### Computed values of density, lattice parameter b, volume per atom and formation energy: crystals of space group P2/m that contain sulfur

Calculations with PBE in VASP gave the density, lattice parameter b, volume per atom and formation energy shown here for 9 crystals of space group P2/m that contain sulfur.

| crystal | density (g/cm³) | b (Å) | volume per atom (Å³) | formation energy (eV/atom) |
|---|---|---|---|---|
| Hg4Te2SeS | 9.32 | 4.14 | 26.027 | 0.02 |
| GaHgS2Cl | 4.91 | 3.55 | 25.004 | -0.32 |
| Ta2S5 | 5.00 | 4.76 | 24.768 | -0.62 |
| Na2LiBi3S6 | 5.30 | 4.06 | 22.787 | -0.66 |
| Na2LiSb3S6 | 3.98 | 3.95 | 21.208 | -0.59 |
| Ta2NbWS8 | 6.38 | 3.31 | 19.403 | -0.75 |
| Na2LiAs3S6 | 3.50 | 3.77 | 18.564 | -0.39 |
| Cr2CuS4 | 4.22 | 3.47 | 16.615 | -0.53 |
| Sc4S3O3 | 3.36 | 3.36 | 16.019 | -2.41 |

Across the table, the lattice parameter b ranges from 3.31 Å for Ta2NbWS8 to 4.76 Å for Ta2S5. A larger lattice parameter b mostly goes with a larger volume per atom in this set. Against the trend, Na2LiBi3S6, although its lattice parameter b (4.06 Å) is larger than that of GaHgS2Cl (3.55 Å), has a volume per atom of 22.787 Å³, which is smaller than the 25.004 Å³ of GaHgS2Cl. Replacing one element by the next member of its group raises the lattice parameter b at every step: Na2LiAs3S6 3.77 Å, Na2LiSb3S6 3.95 Å, Na2LiBi3S6 4.06 Å.